Calculated maximum shift of a host atom and outward shift of the neighbours for silicon vacancies

The table lists maximum shift of a host atom and outward shift of the neighbours for 12 silicon vacancies, all calculated with PBEsol in GPAW 26.7.0.

```
crystal   crystal structure                                                                                       defect  max. shift of a host atom (Å)  mean outward shift of neighbours (Å)
SiC                  P6_3mc                                                   Si vacancy (site 1 of 3), cell of 47 atoms                          0.317                                  0.26
Si14GeC                P3m1                                                  Si vacancy (site 6 of 14), cell of 47 atoms                          0.338                                  0.22
Si3N4                  P31c                                                   Si vacancy (site 2 of 2), cell of 27 atoms                          0.280                                  0.11
Si3C                   P3m1                                                   Si vacancy (next to 1 C), cell of 35 atoms                          0.493                                  0.11
SiGe               wurtzite                                                                 Si vacancy, cell of 35 atoms                          0.282                                 −0.23
Si7Ge                 I-42m                                                   Si vacancy (site 2 of 3), cell of 31 atoms                          0.279                                 −0.26
Si9Ge                  Imm2                                                   Si vacancy (site 5 of 5), cell of 29 atoms                          0.386                                 −0.32
Si4Ge5Sn               Imm2                                                   Si vacancy (site 2 of 2), cell of 29 atoms                          0.657                                 −0.35
Si7Ge5                   R3                                         Si vacancy (next to 1 Ge and 3 Si), cell of 23 atoms                          0.395                                 −0.36
Si2Ge                  C2/m  Si vacancy (next to 2 Ge and 2 Si), −3% biaxial strain in the (001) plane, cell of 35 atoms                          0.629                                 −0.37
Si2GeC                 Pmm2                                                  Si vacancy (next to 4 Ge), cell of 31 atoms                          0.564                                 −0.43
Si3Ge2                  R3m                                                   Si vacancy (site 3 of 6), cell of 29 atoms                          1.685                                 −0.54
```

In crystals whose maximum shift of a host atom is larger, the outward shift of the neighbours is mostly smaller. The trend fails for the Si vacancy in Si14GeC and the Si vacancy in Si7Ge. Although the maximum shift of a host atom of the Si vacancy in Si14GeC is larger (0.338 Å, against 0.279 Å), its outward shift of the neighbours is larger, at 0.22 Å against −0.26 Å.

The Si vacancy in SiC has the largest outward shift of the neighbours, at 0.26 Å. The Si vacancy in Si3Ge2 has the smallest, at −0.54 Å. Taking only the 9 crystals that contain germanium gives a mean outward shift of the neighbours of −0.29 Å. All other entries give 0.16 Å. The maximum shift of a host atom hardly differs between the Si vacancy in Si3N4 (0.280 Å) and the Si vacancy in SiGe (0.282 Å), yet the outward shift of the neighbours does: 0.11 Å against −0.23 Å.